**On the defect formation energy and density of states near the Fermi level of point defects in crystals that contain osmium**

The following table lists 7 point defects in crystals that contain osmium together with their defect formation energy and density of states near the Fermi level, values that were obtained from PBE calculations carried out in CP2K.

```
crystal	crystal structure	defect	defect formation energy (eV)	DOS within 0.4 eV of the Fermi level (states/eV per atom)
HfOs	R-3m	Hf-on-Os antisite, +2% biaxial strain in the (111) plane, cell of 32 atoms	0.967	0.4
Al13Os4	C2/m	Al vacancy (site 4 of 7), cell of 33 atoms	0.875	0.3
ZrOs2	P6_3/mmc	Zr-on-Os antisite (6-fold site), cell of 36 atoms	1.938	0.9
TiOs	CsCl type	Os vacancy, cell of 31 atoms	2.515	0.3
CsOs2O6	Fd-3m	Cs vacancy, cell of 35 atoms	3.569	0.6
ZrOs	CsCl type	Zr vacancy, cell of 31 atoms	4.443	0.3
PtOsO4	Cmmm	Pt vacancy, cell of 23 atoms	0.338	0.5
```

Within this set, the Zr vacancy in ZrOs has the highest defect formation energy, at 4.443 eV, whereas the Pt vacancy in PtOsO4 has the lowest defect formation energy, at 0.338 eV. For the crystals considered here, knowing the density of states near the Fermi level says little about the defect formation energy, as no consistent relation between them can be seen. All defects are treated as neutral, with their energies given for the exchange of atoms with the pure elements.